I calculated the Young's modulus, density of states near the Fermi level and band gap for 7 crystals that contain magnesium with r2SCAN, using the unnamed code, and put the results in the table below.

```
crystal	structure	Young's modulus (GPa)	DOS within 0.2 eV of the Fermi level (states/eV per atom)	band gap (eV)
Mg3ZnIn2	P-62m	35.77	0.4	0.0
ThMg2	cubic Laves	53.51	0.8	0.0
MgSn2Bi2	R-3m	55.62	0.3	0.0
MgSn2As2	R-3m	75.65	0.2	0.0
MgHgS2	P4/mmm	80.75	0.2	0.0
CaMgTi2P4	P4/mmm	141.99	0.3	0.0
MgZr2IN3	P4/mmm	144.30	0.2	0.0
```

The Young's modulus and the density of states near the Fermi level tend to move in opposite directions here. Where the Young's modulus is higher, the density of states near the Fermi level is usually lower. A case that breaks the pattern is CaMgTi2P4. Its Young's modulus is higher than that of MgSn2As2 (141.99 GPa vs. 75.65 GPa), and still its density of states near the Fermi level is higher, 0.3 states/eV per atom against 0.2 states/eV per atom for MgSn2As2. At the top end for Young's modulus is MgZr2IN3 with 144.30 GPa. At the bottom is Mg3ZnIn2 with 35.77 GPa.